Maximum atomic spin moment, volume per atom and density of crystals that contain manganese

Calculated values of the maximum atomic spin moment, volume per atom and density are reported for 6 crystals that contain manganese. All calculations were performed with GPAW at the PBE level.

```
crystal,structure,max. spin moment of an atom (μB),volume per atom (Å³),density (g/cm³)
MnAlNiAg,P4mm,3.0,13.9,7.398
MnGeSn,P4/nmm,2.8,18.8,7.244
MnFe3Ni4,I4/mmm,2.8,11.5,8.257
La2MnAlO6,P4/mmm,3.2,11.6,6.548
NaMnAs,P4/nmm,3.4,19.9,4.243
LaMnO3,cubic perovskite,3.3,12.0,6.704
```

In most cases, the density is lower where the maximum atomic spin moment is larger. This tendency is not followed by MnAlNiAg and MnGeSn. Although the maximum atomic spin moment of MnAlNiAg is larger (3.0 μB against 2.8 μB), its density of 7.398 g/cm³ is higher than the 7.244 g/cm³ of MnGeSn.